Calculated mean nearest-neighbour distance and formation energy for a set of crystals of two elements

Calculations with VASP at the MS1 level supply the mean nearest-neighbour distance and formation energy of the 12 crystals of two elements assembled in the table.

```
crystal    structure  mean nearest-neighbour distance (Å)  formation energy (eV/atom)
Si9C             I-4                                2.137                       0.071
PbO2          rutile                                2.193                      -0.832
MoP2          Cmc2_1                                2.256                      -0.467
Hf3B2         P4/mbm                                2.265                      -0.422
MgS         wurtzite                                2.454                      -1.579
MgS      zinc blende                                2.456                      -1.571
MoP             Pnma                                2.459                      -0.489
Cu2Ru           Immm                                2.482                       0.330
CoSb          P6/mmm                                2.558                      -0.049
ZrAs        P6_3/mmc                                2.697                      -1.224
ZrAs       NiAs type                                2.753                      -1.156
TiAl          P4/mmm                                2.817                      -0.432
```

At one end of the range of mean nearest-neighbour distances stands TiAl with 2.817 Å, at the other Si9C with 2.137 Å. Knowing the mean nearest-neighbour distance of a crystal in this set says little about its formation energy, since the two vary without any evident pattern. With almost matching mean nearest-neighbour distances of 2.454 Å and 2.459 Å, MgS (wurtzite) and MoP nonetheless differ distinctly in formation energy (-1.579 eV/atom versus -0.489 eV/atom).